**Computed maximum zone-centre phonon frequency without LO shift, Fermi velocity, mean nearest-neighbour distance and density of states near the Fermi level for crystals of two elements**

This table lists the maximum zone-centre phonon frequency without LO shift, Fermi velocity, mean nearest-neighbour distance and density of states near the Fermi level of 6 crystals of two elements, calculated with BEEF-vdW in VASP.

| crystal | max. phonon at Γ, no LO shift (cm⁻¹) | mean Fermi velocity (×10⁵ m/s) | mean nearest-neighbour distance (Å) | DOS within 0.2 eV of the Fermi level (states/eV per atom) |
|---|---|---|---|---|
| Au3Pt (Cu3Au type) | 141.3 | 6.8 | 2.94 | 0.5 |
| TaPt (P4/mmm) | 154.8 | 5.9 | 2.83 | 0.6 |
| VMo (CsCl type) | 289.0 | 6.4 | 2.66 | 0.7 |
| In2Co (P4/mmm) | 212.3 | 4.4 | 2.71 | 0.7 |
| VSe (WC type) | 291.8 | 2.8 | 2.53 | 1.0 |
| TiPd (Pmma) | 231.5 | 2.7 | 2.75 | 1.3 |

On the whole, a larger mean nearest-neighbour distance goes along with a lower maximum zone-centre phonon frequency without LO shift in this table. Not every pair fits. The mean nearest-neighbour distance of TiPd is larger than that of In2Co (2.75 Å against 2.71 Å), and still the maximum zone-centre phonon frequency without LO shift of TiPd is higher (231.5 cm⁻¹ against 212.3 cm⁻¹). The largest mean nearest-neighbour distance in the table belongs to Au3Pt, at 2.94 Å, and the smallest mean nearest-neighbour distance belongs to VSe, at 2.53 Å.